Listed below are 11 crystals that contain antimony together with their Fermi velocity and density of states near the Fermi level, as calculated with LDA in FLEUR. The geometries used here come from an earlier relaxation with r2SCAN. Only the mean atomic mass is not a calculated quantity here. It is determined by the chemical formula.

| crystal | structure | mean Fermi velocity (×10⁵ m/s) | mean atomic mass (u) | DOS within 0.2 eV of the Fermi level (states/eV per atom) |
|---|---|---|---|---|
| GaInSbP | P3m1 | 3.444 | 84.3 | 0.17 |
| AlBSbAs | R3m | 3.861 | 58.6 | 0.17 |
| Ag3Sb | Pmm2 | 9.266 | 111.3 | 0.29 |
| AlSbAs2 | P-4m2 | 5.293 | 74.6 | 0.37 |
| GaInSb2 | C222 | 10.528 | 107.0 | 0.40 |
| GaSb | I-4m2 | 11.797 | 95.7 | 0.40 |
| InSb | I-4m2 | 11.671 | 118.3 | 0.42 |
| Rh2Sb | antifluorite | 6.963 | 109.2 | 0.42 |
| SnSb | rock salt | 13.212 | 120.2 | 0.47 |
| InBSb2 | C222 | 7.514 | 92.3 | 0.48 |
| Al2SbAs | P4/mmm | 6.284 | 62.7 | 0.53 |

As a rule, crystals with a higher mean atomic mass also tend to have a higher Fermi velocity, though the tendency is not strict. One exception is Ag3Sb: its mean atomic mass of 111.3 u is higher than that of GaSb (95.7 u), but its Fermi velocity, 9.266 ×10⁵ m/s, is lower than the 11.797 ×10⁵ m/s of GaSb. The same kind of deviation appears for GaInSbP relative to Al2SbAs. Here GaInSbP has the higher mean atomic mass, 84.3 u against 62.7 u, and yet a Fermi velocity of 3.444 ×10⁵ m/s, which is lower than the value of 6.284 ×10⁵ m/s for Al2SbAs.